**Films with (0001) faces that contain titanium: calculated mean nearest-neighbour distance and density of states near the Fermi level**

Here we gather the calculated mean nearest-neighbour distance and density of states near the Fermi level of 9 films with (0001) faces that contain titanium. Every value was obtained with PBEsol using the unnamed code.

```
crystal           crystal structure                     film  mean nearest-neighbour distance (Å)  DOS within 0.2 eV of the Fermi level (states/eV per atom)
Ti3Mn3Sn2(0001)                   –   8 Å, Ti at the surface                               2.5266                                                        0.9
Ti20Al9Ga6(0001)                  –  11 Å, Ga at the surface                               2.7073                                                        0.9
TiNbSi4(0001)                     –   9 Å, Ti at the surface                               2.5592                                                        0.7
Ti20Al9Si6(0001)                  –  11 Å, Si at the surface                               2.6402                                                        1.0
Ti20Al9In6(0001)                  –  11 Å, In at the surface                               2.7205                                                        1.1
Ti2O3(0001)                    R-3c                    4.6 Å                               1.8647                                                        0.6
TiFeO3(0001)                    R-3                    9.2 Å                               1.8912                                                        0.4
Ti(0001)                     P6/mmm                    9.3 Å                               2.6155                                                        1.1
Ti4Al3(0001)                 P6_3/m                    9.0 Å                               2.7102                                                        1.1
```

- The table suggests that the density of states near the Fermi level follows the mean nearest-neighbour distance in the same direction, so that a larger mean nearest-neighbour distance generally goes along with a higher density of states near the Fermi level.
- Compare Ti20Al9Ga6(0001) with Ti(0001): Ti20Al9Ga6(0001) has the larger mean nearest-neighbour distance, 2.7073 Å against 2.6155 Å, while its density of states near the Fermi level of 0.9 states/eV per atom is lower than the 1.1 states/eV per atom of Ti(0001).
- Grouping the table in two, the 4 crystals that contain aluminium reach a mean density of states near the Fermi level of 1.0 states/eV per atom, and the other crystals one of 0.7 states/eV per atom.